The table below gives the band gaps of 10 crystals of two elements, which I calculated with LDA in GPAW with local orbitals. Before these calculations, I relaxed all structures with r2SCAN+rVV10. The mean atomic mass needs no calculation. I derived it from the formula of each crystal.

```json
[
  {"crystal": "SnSe (Pnma)", "mean atomic mass (u)": 98.84, "band gap (eV)": 0.58},
  {"crystal": "GeSe (Pnma)", "mean atomic mass (u)": 75.80, "band gap (eV)": 0.78},
  {"crystal": "GeS (Pnma)", "mean atomic mass (u)": 52.34, "band gap (eV)": 1.01},
  {"crystal": "GeS (rock salt)", "mean atomic mass (u)": 52.34, "band gap (eV)": 0.00},
  {"crystal": "GeS (zinc blende)", "mean atomic mass (u)": 52.34, "band gap (eV)": 0.00},
  {"crystal": "GeH (P-3m1)", "mean atomic mass (u)": 36.82, "band gap (eV)": 0.85},
  {"crystal": "SiC (P-6m2)", "mean atomic mass (u)": 20.05, "band gap (eV)": 1.65},
  {"crystal": "MgC2 (rutile)", "mean atomic mass (u)": 16.11, "band gap (eV)": 2.62},
  {"crystal": "BN (P6_3/mmc)", "mean atomic mass (u)": 12.41, "band gap (eV)": 4.01},
  {"crystal": "BeC2 (rutile)", "mean atomic mass (u)": 11.01, "band gap (eV)": 1.74}
]
```

Mean band gap: 0.53 eV for the 5 crystals that contain germanium, 2.12 eV for the rest. Crystals with a higher mean atomic mass mostly have a smaller band gap. GeSe and GeS (rock salt) go against this: GeSe has the higher mean atomic mass of the two (75.80 u against 52.34 u), yet its band gap is larger (0.78 eV against 0.00 eV). LDA usually gives band gaps that are smaller than those measured.